Here are calculated densities of states near the Fermi level for 11 crystals that contain niobium. The calculations were done with PBE in Quantum ESPRESSO. Structure relaxation was done earlier with r2SCAN, and I kept those structures here. Mean atomic masses are not from the calculations but from the formulas.

| crystal | structure | mean atomic mass (u) | DOS within 0.2 eV of the Fermi level (states/eV per atom) |
|---|---|---|---|
| TaNb | P4/nmm | 136.9 | 1.467 |
| NbAg | P4/nmm | 100.4 | 0.802 |
| TaNbSi | Ima2 | 100.6 | 0.623 |
| NbAs | P6_3/mmc | 83.9 | 0.601 |
| TaNb3C2N2 | Pm | 64.0 | 0.521 |
| NbAlC | P4/nmm | 44.0 | 0.455 |
| TaNbS5 | I4mm | 62.0 | 0.444 |
| NbSiC2 | P6_3mc | 36.3 | 0.438 |
| NbGe2 | P6_222 | 79.4 | 0.435 |
| ZrNbN2 | P4/nmm | 53.0 | 0.372 |
| NbN | WC type | 53.5 | 0.112 |

Of all entries, TaNb has the highest density of states near the Fermi level, at 1.467 states/eV per atom, and NbN has the lowest, at 0.112 states/eV per atom. I see a general tendency for a higher mean atomic mass to go with a higher density of states near the Fermi level.

One case against the trend: for NbGe2 the mean atomic mass is 79.4 u and the density of states near the Fermi level is 0.435 states/eV per atom, for NbAlC the mean atomic mass is 44.0 u and the density of states near the Fermi level is 0.455 states/eV per atom. The higher mean atomic mass here comes with the lower density of states near the Fermi level. A further case is NbN compared with NbSiC2. Its mean atomic mass is higher (53.5 u versus 36.3 u), and still the density of states near the Fermi level comes out lower for NbN, at 0.112 states/eV per atom against 0.438 states/eV per atom for NbSiC2. For the crystals that contain nitrogen, 3 in all, the density of states near the Fermi level averages 0.335 states/eV per atom. For the remaining ones it averages 0.658 states/eV per atom.